**Films that contain copper and their calculated mean nearest-neighbour distance and density of states near the Fermi level**

We computed the mean nearest-neighbour distance and density of states near the Fermi level of 9 films that contain copper with LDA in GPAW. The values are listed below.

| crystal | crystal structure | film | mean nearest-neighbour distance (Å) | DOS within 0.2 eV of the Fermi level (states/eV per atom) |
|---|---|---|---|---|
| Hf2Cu(110) | I4/mmm | 8.8 Å | 2.666 | 1.2 |
| CuO(10-10) | wurtzite | 8.1 Å | 1.853 | 1.1 |
| AlCu2Ru2(001) | – | 7 Å, Cu at the surface | 2.536 | 1.0 |
| CuSe2(001) | Pa-3 | 9.0 Å | 2.389 | 0.6 |
| Al2CoCu(110) | P4/mmm | 8.0 Å | 2.408 | 0.5 |
| CuAgF4(001) | P2_1/c | 10.6 Å | 1.874 | 0.5 |
| Al4CuRh(100) | I422 | 11.9 Å | 2.474 | 0.4 |
| Ga2Cu(001) | P4/mmm | 11.5 Å | 2.560 | 0.4 |
| Al2CuAg(110) | P4mm | 4.0 Å | 2.566 | 0.4 |

In this table, the mean nearest-neighbour distance and the density of states near the Fermi level show no clear relation to each other.